This table lists the mean nearest-neighbour distance, density, minimum direct gap and lattice parameter c of 8 crystals of space group R32 that contain fluorine, calculated with PBE in VASP.

| crystal | mean nearest-neighbour distance (Å) | density (g/cm³) | minimum direct gap (eV) | c (Å) |
|---|---|---|---|---|
| RbHg2BO3F2 | 1.9275 | 4.9 | 1.7 | 25.0824 |
| RbCd2BO3F2 | 1.9112 | 3.5 | 3.0 | 24.6174 |
| RbMg2BO3F2 | 1.7849 | 2.4 | 4.8 | 22.8414 |
| RbZn2BO3F2 | 1.8024 | 3.2 | 3.9 | 22.3999 |
| CsBe2BO3F2 | 1.6401 | 3.2 | 6.0 | 21.8804 |
| Be2TlBO3F2 | 1.6273 | 4.5 | 4.9 | 20.5301 |
| RbBe2BO3F2 | 1.6236 | 2.8 | 5.9 | 20.5177 |
| KBe2BO3F2 | 1.6118 | 2.3 | 6.0 | 19.4929 |

RbHg2BO3F2 comes out on top for lattice parameter c with 25.0824 Å, while KBe2BO3F2 sits at the bottom with 19.4929 Å. The lattice parameter c and the mean nearest-neighbour distance mostly move together, so a larger lattice parameter c usually means a larger mean nearest-neighbour distance. Not every pair fits. The lattice parameter c of RbMg2BO3F2 is larger than that of RbZn2BO3F2 (22.8414 Å against 22.3999 Å), and still the mean nearest-neighbour distance of RbMg2BO3F2 is smaller (1.7849 Å against 1.8024 Å). The series RbZn2BO3F2 22.3999 Å, RbCd2BO3F2 24.6174 Å, RbHg2BO3F2 25.0824 Å swaps one element for the next one down its group, and each time the lattice parameter c goes up. For the 4 crystals that contain beryllium, the mean lattice parameter c comes to 20.6053 Å. The remaining crystals average 23.7353 Å. As usual with PBE, the volumes are likely slightly larger than measured and the densities slightly lower.